### Calculated change in volume per atom and maximum gap near the Fermi level for point defects in crystals that contain bismuth

Here are calculated values for 9 point defects in crystals that contain bismuth, covering change in volume per atom and maximum gap near the Fermi level, obtained with r2SCAN using the unnamed code.

<table>
<tr><th>crystal</th><th>crystal structure</th><th>defect</th><th>change in volume (%)</th><th>max. gap near the Fermi level (eV)</th></tr>
<tr><td>InBiO3</td><td>R3c</td><td>Ga-doped, cell of 40 atoms</td><td>-1.8</td><td>3.466</td></tr>
<tr><td>InAg2BiS4</td><td>Pmn2_1</td><td>12.5% Cl</td><td>2.5</td><td>1.019</td></tr>
<tr><td>ScAlBi2O6</td><td>R3</td><td>25% Cd</td><td>-3.4</td><td>2.783</td></tr>
<tr><td>AlInBiP</td><td>Pm</td><td>Se-doped, cell of 32 atoms</td><td>-1.9</td><td>0.223</td></tr>
<tr><td>BiSeO</td><td>I4/mmm</td><td>S-doped, cell of 30 atoms</td><td>-0.8</td><td>0.674</td></tr>
<tr><td>BiFeO3</td><td>R3c</td><td>Ag-doped, cell of 30 atoms</td><td>-3.4</td><td>0.566</td></tr>
<tr><td>Bi2SiO5</td><td>Cmc2_1</td><td>H-doped, cell of 32 atoms</td><td>1.6</td><td>3.146</td></tr>
<tr><td>GaBiTeO6</td><td>P312</td><td>Zn-doped, cell of 54 atoms</td><td>-0.3</td><td>2.776</td></tr>
<tr><td>Sr2Ca2BiSbO</td><td>I4mm</td><td>P-doped, cell of 35 atoms</td><td>-1.9</td><td>1.189</td></tr>
</table>

Ga-doped InBiO3 has the largest maximum gap near the Fermi level in the table at 3.466 eV, while Se-doped AlInBiP has the smallest at 0.223 eV. The maximum gap near the Fermi level does not follow the change in volume per atom in any clear way in this set.